Computed minimum optical phonon frequency, shear modulus, elastic constant C11 and elastic constant C33 of crystals of space group P6_3/mmc

We consider 7 crystals of space group P6_3/mmc. Their minimum optical phonon frequency, shear modulus, elastic constant C11 and elastic constant C33 were computed in the unnamed code at the HSE06 level and are listed below.

| crystal | min. optical phonon at Γ (cm⁻¹) | shear modulus (GPa) | C11 (GPa) | C33 (GPa) |
|---|---|---|---|---|
| MgWN2 | 93.0 | 220.07 | 648.42 | 580 |
| Ta2Al3Ni | 116.0 | 130.09 | 347.80 | 375 |
| Ta2Al3Pt | 84.4 | 119.68 | 339.79 | 381 |
| Ta2Al3Ir | 39.3 | 119.14 | 340.16 | 383 |
| Nb2Al3Pt | 85.9 | 112.81 | 320.84 | 352 |
| Ti2In | 70.4 | 65.21 | 217.67 | 263 |
| SrIrAs | 49.8 | 37.81 | 203.02 | 102 |

A trend is visible. Crystals with a higher shear modulus mostly show a higher minimum optical phonon frequency. Compare Ta2Al3Ir and Ti2In. The shear modulus of Ta2Al3Ir is higher, at 119.14 GPa against 65.21 GPa. Yet its minimum optical phonon frequency is lower: 39.3 cm⁻¹ against 70.4 cm⁻¹. In shear modulus, Ta2Al3Pt and Ta2Al3Ir are nearly alike, at 119.68 GPa and 119.14 GPa. In minimum optical phonon frequency they differ clearly, at 84.4 cm⁻¹ and 39.3 cm⁻¹. At the top of the range lies Ta2Al3Ni, with a minimum optical phonon frequency of 116.0 cm⁻¹. At the bottom lies Ta2Al3Ir, with 39.3 cm⁻¹.